Calculated density, effective electron mass and band gap of crystals that contain indium

The table below lists the calculated density, effective electron mass and band gap of 11 crystals that contain indium, obtained with r2SCAN in VASP.

| crystal | structure | density (g/cm³) | electron mass (mₑ) | band gap (eV) |
|---|---|---|---|---|
| AlInAg2W4O16 | P2 | 7.7 | 3.19 | 2.3 |
| Sc6GaInN8 | C2 | 5.2 | 0.45 | 1.3 |
| Sc2In2BN5 | R3m | 6.2 | 0.38 | 1.3 |
| Al3InP4 | Amm2 | 3.1 | 0.33 | 1.7 |
| Al2GaInSe6 | Cm | 4.2 | 0.28 | 1.8 |
| Ga4InP5 | I-4m2 | 4.3 | 0.25 | 1.7 |
| MgIn2GeO6 | P-6m2 | 5.9 | 0.20 | 0.4 |
| In2CdO4 | spinel | 6.9 | 0.20 | 1.5 |
| Al3GaIn4N8 | P3m1 | 5.7 | 0.16 | 0.9 |
| ScInN2 | P4/mmm | 6.4 | 0.13 | 1.0 |
| LiInTe2 | R3m | 4.7 | 0.11 | 0.4 |

The band gap and the effective electron mass tend to rise together, with a larger band gap generally accompanied by a larger effective electron mass. Still, there are departures from the trend, such as Al2GaInSe6 and Sc6GaInN8. Here Al2GaInSe6 has the larger band gap, at 1.8 eV against 1.3 eV, while its effective electron mass is smaller, at 0.28 mₑ against 0.45 mₑ. The 4 crystals that contain aluminium have a mean band gap of 1.7 eV, compared with 1.1 eV for the rest.